Calculations with PBE in FLEUR provided the Fermi velocity and density of states at the Fermi level of 9 crystals of two elements, which are listed in the table below. The geometries had been optimized with PBEsol prior to the calculations reported here. The mean atomic mass requires no calculation, since it is determined by the formula alone.

```
crystal             mean Fermi velocity (×10⁵ m/s)  DOS at the Fermi level (states/eV per atom)  mean atomic mass (u)
TiN (rock salt)                                7.2                                          0.4                 30.94
YGe2 (P6/mmm)                                  7.2                                          0.5                 78.06
WP (WC type)                                   6.9                                          0.4                107.41
YGa2 (P6/mmm)                                  6.4                                          0.4                 76.12
YMg2 (P6/mmm)                                  4.6                                          0.7                 45.84
LuSe (NiAs type)                               4.3                                          0.7                126.97
VCr2 (CdI2 type)                               3.6                                          1.1                 51.64
CoSi (P6_3/mmc)                                3.5                                          0.8                 43.51
Ti3Au (Cu3Au type)                             1.9                                          1.7                 85.14
```

The Fermi velocity and the density of states at the Fermi level tend to move in opposite directions: where the Fermi velocity is higher, the density of states at the Fermi level is mostly lower. YGe2 and YGa2 run against this tendency. YGe2 has the higher Fermi velocity of the two (7.2 ×10⁵ m/s and 6.4 ×10⁵ m/s), while its density of states at the Fermi level is higher (0.5 states/eV per atom and 0.4 states/eV per atom).